# Table of band gap, ionisation energy and electron affinity: sheets that contain gallium

This table holds the band gap, ionisation energy and electron affinity of 9 sheets that contain gallium, calculated with LDA in VASP 6.6.1. The structures were relaxed beforehand with PBE+D3(BJ), not with the method used here.

| crystal | form | band gap (eV) | ionisation energy (eV) | electron affinity (eV) |
|---|---|---|---|---|
| GaInSeS | 4 layers | 0.682 | 5.8 | 5.1 |
| GaS | 4 layers | 1.608 | 5.9 | 4.3 |
| GaSbTeSe2 | 2 layers | 0.000 | 5.2 | 5.0 |
| GaInS2 | 2 layers | 1.384 | 6.1 | 4.7 |
| GaSe | parallel, Se over Se | 1.472 | 5.8 | 4.3 |
| GaTe | single layer | 1.428 | 5.5 | 4.1 |
| GaInSe2 | 4 layers | 0.562 | 5.7 | 5.1 |
| GaInTeSe | single layer | 1.179 | 5.7 | 4.5 |
| Ga2Te2ICl | 4 layers | 1.371 | 5.8 | 4.4 |

As a rule in this table, a larger band gap goes together with a smaller electron affinity. GaInSeS and GaSbTeSe2 go against this. GaInSeS has the larger band gap of the two, 0.682 eV compared with 0.000 eV, but its electron affinity, 5.1 eV, is larger than the 5.0 eV of GaSbTeSe2. I split the table: the 4 crystals that contain indium average 4.8 eV in electron affinity, the remaining ones 4.4 eV.